# Results for arsenic-doped crystals: distance to the site's neighbours and change in volume per atom

The table below lists distance to the site's neighbours and change in volume per atom for 10 arsenic-doped crystals, all calculated with r2SCAN in VASP.

```
crystal     crystal structure                      defect  mean distance to neighbours (Å)  change in volume (%)
ZnS                      P3m1  As-doped, cell of 48 atoms                            2.392                   0.7
Be4Te3Se                P-43m  As-doped, cell of 32 atoms                            2.229                  -1.9
CaPd2Ge2               I4/mmm  As-doped, cell of 25 atoms                            2.542                   0.0
BaNa2S2                 P-3m1  As-doped, cell of 30 atoms                            3.100                   1.6
Zn2CdO3                P6_3mc  As-doped, cell of 36 atoms                            2.499                   3.0
Si7Ge9                   P3m1  As-doped, cell of 48 atoms                            2.456                   0.2
Cr2S3                     R-3  As-doped, cell of 30 atoms                            2.516                   0.3
Cd5HgTe3S3               P3m1  As-doped, cell of 36 atoms                            2.577                  -1.5
MgCd2Te2Se               P3m1  As-doped, cell of 24 atoms                            2.591                  -2.3
HgTe                 wurtzite  As-doped, cell of 36 atoms                            2.584                  -1.5
```

There is no obvious pattern linking the change in volume per atom to the distance to the site's neighbours in these results.